For 17 crystals that contain zirconium, I ran LDA calculations in SIESTA 5.4.2 and collected the density and mean nearest-neighbour distance in the table below. The calculations do not produce the mean atomic mass. It is taken from the formula.

| crystal | density (g/cm³) | mean nearest-neighbour distance (Å) | mean atomic mass (u) |
|---|---|---|---|
| Zr3Hg (Pm-3n) | 9.66 | 2.81 | 118.57 |
| Zr3Au (Pm-3n) | 9.89 | 2.78 | 117.66 |
| ZrTa3Si4 (Pmm2) | 9.87 | 2.60 | 93.30 |
| ZrTaAlC (P-3m1) | 8.51 | 2.37 | 77.79 |
| ZrTaAlC (P3m1) | 8.54 | 2.37 | 77.79 |
| ZrTiSe4 (I-4m2) | 5.44 | 2.55 | 75.83 |
| ZrHfN2 (Pmmn) | 10.81 | 2.23 | 74.43 |
| ZrTiMoC (P-6m2) | 7.21 | 2.33 | 61.76 |
| Zr3TiN2 (Amm2) | 6.64 | 2.15 | 58.26 |
| ZrSn2S6 (C2/m) | 4.41 | 2.56 | 57.89 |
| Sr2ZrPbO6 (P4/mmm) | 6.65 | 2.23 | 56.97 |
| Sr2ZrHfO6 (P4/mmm) | 6.59 | 2.21 | 54.09 |
| Zr3HfS4O4 (Cmmm) | 5.44 | 2.22 | 53.70 |
| ZrNbCN (R3m) | 7.69 | 2.23 | 52.54 |
| SrZrO3 (P4mm) | 5.45 | 2.16 | 45.37 |
| ZrTi2VSi8 (Pmm2) | 4.59 | 2.48 | 38.55 |
| ZrTiO4 (Cmmm) | 4.99 | 1.97 | 33.85 |

The extremes of the mean nearest-neighbour distance are Zr3Hg at 2.81 Å and ZrTiO4 at 1.97 Å. There is a tendency for the mean nearest-neighbour distance to be larger where the mean atomic mass is higher. Zr3TiN2 and ZrTi2VSi8 go against this: the mean atomic mass of Zr3TiN2 is higher (58.26 u against 38.55 u), yet its mean nearest-neighbour distance is smaller (2.15 Å against 2.48 Å).